## Bulk modulus, Poisson's ratio, estimated Vickers hardness and formation energy for a set of crystals that contain antimony

Here we list bulk modulus, Poisson's ratio, estimated Vickers hardness and formation energy for 7 crystals that contain antimony. The calculations used r2SCAN and were run in the unnamed code.

```json
[
  {"crystal": "Al6SbAsP4", "structure": "C222", "bulk modulus (GPa)": 80.5, "Poisson's ratio": 0.26, "estimated Vickers hardness (GPa)": 6.99, "formation energy (eV/atom)": -0.610},
  {"crystal": "GaIn6Sb7", "structure": "R3", "bulk modulus (GPa)": 44.3, "Poisson's ratio": 0.27, "estimated Vickers hardness (GPa)": 3.54, "formation energy (eV/atom)": -0.239},
  {"crystal": "InSb", "structure": "zinc blende", "bulk modulus (GPa)": 43.5, "Poisson's ratio": 0.28, "estimated Vickers hardness (GPa)": 3.40, "formation energy (eV/atom)": -0.246},
  {"crystal": "Ga6SbAsP4", "structure": "C222", "bulk modulus (GPa)": 77.5, "Poisson's ratio": 0.23, "estimated Vickers hardness (GPa)": 7.65, "formation energy (eV/atom)": -0.426},
  {"crystal": "AlInSbAs", "structure": "P3m1", "bulk modulus (GPa)": 56.4, "Poisson's ratio": 0.27, "estimated Vickers hardness (GPa)": 4.51, "formation energy (eV/atom)": -0.347},
  {"crystal": "Ga2In5Sb7", "structure": "R3m", "bulk modulus (GPa)": 45.1, "Poisson's ratio": 0.28, "estimated Vickers hardness (GPa)": 3.54, "formation energy (eV/atom)": -0.217},
  {"crystal": "In6SbAsP4", "structure": "C222", "bulk modulus (GPa)": 61.3, "Poisson's ratio": 0.29, "estimated Vickers hardness (GPa)": 4.63, "formation energy (eV/atom)": -0.330}
]
```

The highest estimated Vickers hardness belongs to Ga6SbAsP4 (7.65 GPa). The lowest estimated Vickers hardness belongs to InSb (3.40 GPa). As a rule of thumb, a higher estimated Vickers hardness comes with a higher bulk modulus in this table. Some crystals do not follow it. One exception is Ga6SbAsP4. It has a higher estimated Vickers hardness than Al6SbAsP4 (7.65 GPa against 6.99 GPa), but its bulk modulus is lower (77.5 GPa against 80.5 GPa). Mean estimated Vickers hardness: 6.42 GPa for the 3 crystals that contain phosphorus, 3.75 GPa for the others.